Worked example: the defect formation energy, maximum shift of a host atom and outward shift of the neighbours of point defects in crystals that contain gallium

We begin with a table of 10 point defects in crystals that contain gallium. It shows the defect formation energy, maximum shift of a host atom and outward shift of the neighbours of each crystal, calculated in UPET with PET-OMAD-S.

```
crystal,crystal structure,defect,defect formation energy (eV),max. shift of a host atom (Å),mean outward shift of neighbours (Å)
AlGa2Sb2As,Imm2,"Sb-on-As antisite, cell of 30 atoms",0.39,0.2,0.14
Ga6SbAsP4,C222,"As-on-Ga antisite (next to 4 P), cell of 48 atoms",2.02,0.1,0.09
YScGaN3,P3m1,"Y-on-Ga antisite, cell of 24 atoms",-2.45,0.1,0.09
Ga5InAs4P2,Pm,"As-on-Ga antisite (site 5 of 5), cell of 24 atoms",1.78,0.2,0.08
Ga2PN,P3m1,"N vacancy, cell of 35 atoms",1.78,0.6,0.03
Al2GaP3,C222,"Al vacancy (site 3 of 3), cell of 23 atoms",4.76,0.1,-0.09
Li2GaRh,F-43m,"Ga vacancy, cell of 31 atoms",2.75,0.5,-0.18
GaInCu2Te4,I-4,"Cu-on-Te antisite, cell of 32 atoms",2.59,0.7,-0.20
Ga3As2P,I-4m2,"Ga vacancy (next to 2 As and 2 P), cell of 29 atoms",3.53,0.4,-0.28
AlGa4As5,Cm,"Ga vacancy (site 3 of 4), cell of 29 atoms",3.19,0.3,-0.29
```

Among these crystals, the outward shift of the neighbours is largest for the Sb-on-As antisite in AlGa2Sb2As and smallest for the Ga vacancy in AlGa4As5, with values of 0.14 Å and −0.29 Å respectively. In most cases, a crystal whose defect formation energy is higher has an outward shift of the neighbours that is smaller. The trend does not hold for the Al vacancy in Al2GaP3 and the Cu-on-Te antisite in GaInCu2Te4. Although the defect formation energy of the Al vacancy in Al2GaP3 is higher (4.76 eV compared with 2.59 eV), its outward shift of the neighbours of −0.09 Å is larger than the −0.20 Å of the Cu-on-Te antisite in GaInCu2Te4. We treat only neutral defects, and we compute their energies for atoms exchanged with the pure elements.